# Crystals of space group I4/m: minimum direct gap, density and volume per atom

The following table brings together 19 crystals of space group I4/m, with minimum direct gap, density and volume per atom for each, as calculated with PBE in the program Quantum ESPRESSO.

```
crystal    minimum direct gap (eV)  density (g/cm³)  volume per atom (Å³)
Sr2RuMoO6                    0.374             6.22                 12.50
YIn4N5                       0.686             7.68                 13.37
Ca2VBiO6                     0.713             5.42                 13.35
Sr2SnPbO6                    0.717             6.81                 14.56
Sr2VBiO6                     0.947             6.25                 14.11
BaSnO3                       1.472             5.73                 17.63
MgMoPb2O6                    2.025             8.10                 12.92
Sr2MgMoO6                    2.232             5.15                 12.62
TiSnPb2O6                    2.238             8.51                 13.21
Sr2NbBiO6                    2.243             6.30                 15.11
Li6Br3N                      2.354             2.71                 18.08
Ca2MgMoO6                    2.396             4.16                 11.82
HfTiPb2O6                    2.427             9.17                 13.34
Li6I3N                       2.639             3.34                 21.72
Sr2HfTiO6                    2.721             6.32                 13.08
YAl4N5                       2.811             4.44                  9.97
Ba2CaWO6                     2.958             6.52                 15.15
Sr2MgWO6                     3.042             6.26                 12.72
Sr2ZrHfO6                    3.946             6.38                 14.08
```

Sr2RuMoO6 has the smallest minimum direct gap in the table (0.374 eV), and Sr2ZrHfO6 the largest (3.946 eV). Knowing the density of a crystal here says little about its minimum direct gap, as the two do not follow each other in any clear way.